# Debye temperature, elastic constant C11, elastic constant C12 and Young's modulus of crystals that contain carbon

Below are 13 crystals that contain carbon. Their Debye temperature, elastic constant C11, elastic constant C12 and Young's modulus were calculated with MACE-MPA-0. The program was MACE 0.3.16.

| crystal | structure | elastic Debye temperature (K) | C11 (GPa) | C12 (GPa) | Young's modulus (GPa) |
|---|---|---|---|---|---|
| SiC | wurtzite | 1074.1 | 456.10 | 132.9 | 389 |
| Li6SeC | P-6m2 | 417.6 | 69.10 | 48.6 | 48 |
| ZrHf2CN2 | I4mm | 558.7 | 503.95 | 191.2 | 420 |
| ZrTaPC | P4/mmm | 446.2 | 274.57 | 182.8 | 247 |
| HfTiCN | P4mm | 636.5 | 513.17 | 178.9 | 430 |
| HfNbC2 | P4/mmm | 632.3 | 564.72 | 212.7 | 485 |
| Nb2W3C2N3 | P-6m2 | 455.1 | 506.38 | 254.8 | 304 |
| NbAlCO | P3m1 | 352.6 | 186.99 | 117.1 | 81 |
| HfTi2CN2 | I4/mmm | 705.3 | 512.07 | 170.3 | 445 |
| TiTa2SiC2 | I4mm | 406.9 | 355.15 | 162.8 | 211 |
| ZrMoCN | P3m1 | 532.8 | 350.54 | 138.6 | 262 |
| TiNb4C2N3 | P-6m2 | 592.6 | 546.28 | 259.1 | 306 |
| Si6GeSn2C7 | P3m1 | 515.0 | 262.71 | 80.0 | 155 |

The Young's modulus and the elastic constant C11 tend to rise together. There may be exceptions. An exception is SiC. Its Young's modulus of 389 GPa is higher than the 304 GPa of Nb2W3C2N3. Its elastic constant C11 of 456.10 GPa is lower than the 506.38 GPa of Nb2W3C2N3. ZrHf2CN2 and TiNb4C2N3 also depart from the tendency: ZrHf2CN2 has the higher Young's modulus (420 GPa against 306 GPa), yet its elastic constant C11 is lower (503.95 GPa against 546.28 GPa). Take the 4 crystals that contain hafnium. Their Young's moduli average 445 GPa. The remaining crystals average 223 GPa.